On the minimum direct gaps of crystals of space group Pmm2 that contain oxygen

This table collects calculated values of minimum direct gaps for 9 crystals of space group Pmm2 that contain oxygen. The calculations used HSE06 as implemented in VASP. The structures used here come from an earlier relaxation with PBEsol. No calculation enters the mean atomic mass. It is derived from the formula of each crystal.

\begin{tabular}{lrr}
\hline
crystal & mean atomic mass (u) & minimum direct gap (eV) \\
\hline
Sr2ScNbO6 & 40.91 & 2.8 \\
BaTi2PbO6 & 53.63 & 3.5 \\
Ba3ZrTi2O9 & 49.53 & 4.0 \\
Ba2ScTaO6 & 59.66 & 2.6 \\
ZrTiPb2O6 & 64.95 & 3.6 \\
CaTi2PbO6 & 43.90 & 4.1 \\
SrTi2PbO6 & 48.65 & 3.5 \\
BaSrHfTiO6 & 54.73 & 4.2 \\
ScTaGe2O6 & 46.72 & 3.2 \\
\hline
\end{tabular}

At 4.2 eV, the minimum direct gap of BaSrHfTiO6 is the largest in the table. At the other end stands Ba2ScTaO6, with 2.6 eV. No clear trend links the minimum direct gap to the mean atomic mass here. Averaged over the 6 crystals that contain titanium, the minimum direct gap is 3.8 eV. For the remaining crystals the mean is 2.9 eV.